# Volume per atom and formation energy of crystals of space group C2/m

Below, the volume per atom and formation energy of 11 crystals of space group C2/m are shown. These values were obtained from PBEsol calculations in VASP 6.6.1. The mean atomic mass is fixed by the formula. It is not obtained from the calculations.

| crystal | volume per atom (Å³) | formation energy (eV/atom) | mean atomic mass (u) |
|---|---|---|---|
| Sc3InN4 | 11.5 | -1.4996 | 38.2 |
| ScAlSb2O6 | 12.4 | -2.1215 | 41.1 |
| Na6ZnSn2 | 27.5 | -0.1597 | 49.0 |
| ZrHf4O10 | 10.6 | -3.5995 | 64.3 |
| TaAl6W | 15.2 | -0.2162 | 65.8 |
| Zr2HfN3 | 11.7 | -1.9800 | 67.2 |
| VW3Si8 | 13.2 | -0.4757 | 68.9 |
| ZnAg | 15.2 | -0.0652 | 86.6 |
| TiPtSn2Se8 | 24.4 | -0.5053 | 92.7 |
| TiW3 | 15.6 | -0.0752 | 149.8 |
| CdPb5Te6 | 32.4 | -0.3468 | 159.5 |

The volume per atom ranges from 10.6 Å³ for ZrHf4O10 to 32.4 Å³ for CdPb5Te6. The formation energy and the volume per atom tend to rise together. A higher formation energy is mostly found with a larger volume per atom. One exception is ZnAg compared with CdPb5Te6: ZnAg has the higher formation energy of the two (-0.0652 eV/atom against -0.3468 eV/atom), yet its volume per atom is smaller (15.2 Å³ against 32.4 Å³).